Calculated Poisson's ratio, mean nearest-neighbour distance and elastic constant C13 of crystals of three elements

Here the calculated Poisson's ratio, mean nearest-neighbour distance and elastic constant C13 are shown for 9 crystals of three elements. The values come from SevenNet-0 calculations carried out in SevenNet.

| crystal | structure | Poisson's ratio | mean nearest-neighbour distance (Å) | C13 (GPa) |
|---|---|---|---|---|
| Ti2MoGe2 | P4/mbm | 0.3644 | 2.57 | 115 |
| LiSbF4 | R-3m | 0.3263 | 2.17 | 26 |
| AlGa2P3 | P3m1 | 0.3309 | 2.38 | 52 |
| Hf6C5N | P-3m1 | 0.2660 | 2.30 | 174 |
| Ag2AuSn | P3m1 | 0.4553 | 2.89 | 66 |
| In2Pd3Ge | R-3m | 0.4398 | 2.65 | 102 |
| Hf2GaC | P6_3/mmc | 0.3197 | 2.45 | 96 |
| TaNbW2 | P4/mmm | 0.4165 | 2.81 | 224 |
| Si2Sn2Pb | R3m | 0.3865 | 2.64 | 40 |

At 0.4553, the Poisson's ratio of Ag2AuSn is the highest in this set, while Hf6C5N has the lowest Poisson's ratio, 0.2660. In this table, a higher Poisson's ratio mostly goes along with a larger mean nearest-neighbour distance. Hf6C5N and LiSbF4 are one counterexample. The Poisson's ratio of LiSbF4 (0.3263) is higher than that of Hf6C5N (0.2660), but the mean nearest-neighbour distance of LiSbF4 (2.17 Å) is smaller than that of Hf6C5N (2.30 Å).